**Results for bismuth-doped crystals: change in volume per atom, distance to the site's neighbours and substitution energy**

For 13 bismuth-doped crystals, the change in volume per atom, distance to the site's neighbours and substitution energy were calculated with PBE+D3(BJ) in GPAW. The values are collected in the following table.

```
crystal    crystal structure                                                                defect  change in volume (%)  mean distance to neighbours (Å)  substitution energy (eV)
CrSiTe3                  R-3                                            Bi-doped, cell of 30 atoms                  1.74                            2.922                      0.49
TiSn3Se8               P-3m1                                            Bi-doped, cell of 36 atoms                  0.63                            2.842                      0.89
Ga4Te3Se                P3m1                                            Bi-doped, cell of 32 atoms                  1.12                            2.698                      1.48
TiNbSn2S8               P3m1                                            Bi-doped, cell of 36 atoms                  1.20                            2.677                      1.58
InSe                   P-6m2                                            Bi-doped, cell of 32 atoms                  1.67                            2.868                      2.00
HfTiSe2S2                 Pm                                            Bi-doped, cell of 24 atoms                  1.22                            3.016                      2.08
MoS2                P6_3/mmc  Bi-doped, +3.6% biaxial strain in the (0001) plane, cell of 24 atoms                  2.18                            2.857                      2.32
WMoSe2S2                P3m1                                            Bi-doped, cell of 24 atoms                  4.31                            2.687                      2.41
Ga2SeS                 P-6m2                                            Bi-doped, cell of 32 atoms                  2.72                            2.708                      2.58
TiSe2              CdI2 type                                            Bi-doped, cell of 27 atoms                  5.08                            2.794                      3.63
TiS2               CdI2 type                                            Bi-doped, cell of 27 atoms                  4.49                            2.658                      4.45
WMoTeS3                 P3m1                                            Bi-doped, cell of 36 atoms                  2.82                            2.898                      4.56
TaMoS4                 P-6m2                                            Bi-doped, cell of 24 atoms                  5.22                            2.645                      5.24
```

For most pairs of crystals, the one with the larger change in volume per atom also has the higher substitution energy. The trend does not hold for Bi-doped CrSiTe3 and Bi-doped TiNbSn2S8. Although the change in volume per atom of Bi-doped CrSiTe3 is larger, at 1.74 % compared with 1.20 %, its substitution energy is lower: 0.49 eV against 1.58 eV. Of all entries, Bi-doped TaMoS4 shows the largest change in volume per atom and Bi-doped TiSn3Se8 the smallest, with values of 5.22 % and 0.63 %. Of the crystals in the table, 4 contain molybdenum. Their mean change in volume per atom is 3.63 %, against 2.21 % for the others.

The defect energies are for neutral defects, with atoms exchanged against the pure elements.